The following table gives the calculated transverse speed of sound, bulk modulus and band gap of 18 crystals that contain indium. The calculations were carried out with PBEsol in Quantum ESPRESSO.

```
crystal	transverse speed of sound (km/s)	bulk modulus (GPa)	band gap (eV)
Al3InSb2As2 (Pmm2)	2.6	58	0.38
GaIn2Sb3 (I-4m2)	2.0	46	0.00
AlInSbP (P3m1)	2.4	56	0.00
NaInF2 (R-3m)	2.0	50	0.00
ScAl2InO6 (P-3m1)	4.5	202	2.92
Sc3InN (Pm-3m)	4.2	115	0.00
Sc2Ga3InN6 (P-3m1)	4.1	214	1.41
Sc2AlInN4 (Pmmm)	5.1	209	0.81
ScIn3N4 (Pm-3m)	3.8	186	0.22
InNO3 (R3m)	1.1	17	2.24
YSc2InN4 (P4/mmm)	4.7	189	0.34
In3BAs4 (P-43m)	2.4	68	0.00
YAl2InN4 (I-4)	3.4	156	1.80
In3AsP2 (Imm2)	2.4	63	0.20
YSc2InN4 (I-4m2)	4.6	188	0.69
LiInO2 (P4_12_12)	2.2	67	1.74
ScInO3 (cubic perovskite)	2.8	140	0.00
Nb2GaInO8 (P2)	3.3	190	3.18
```

As a rule, though not without exceptions, the crystals with the higher transverse speeds of sound are also those with the higher bulk moduli. Comparison of Sc3InN with Nb2GaInO8 shows a departure from this pattern. The transverse speed of sound of Sc3InN is higher (4.2 km/s compared with 3.3 km/s), whereas its bulk modulus is lower (115 GPa compared with 190 GPa).

YSc2InN4 (P4/mmm) and Sc2Ga3InN6 constitute a further case in which the tendency is not obeyed. Despite the higher transverse speed of sound of YSc2InN4 (P4/mmm) (4.7 km/s, as against 4.1 km/s), the bulk modulus calculated for YSc2InN4 (P4/mmm), 189 GPa, is lower than the 214 GPa of Sc2Ga3InN6. Of all entries, the transverse speed of sound of Sc2AlInN4 is the highest, with 5.1 km/s. The transverse speed of sound of InNO3 is the lowest, with 1.1 km/s. When the 8 crystals that contain scandium are taken separately, their transverse speeds of sound average 4.2 km/s. The other crystals average 2.4 km/s.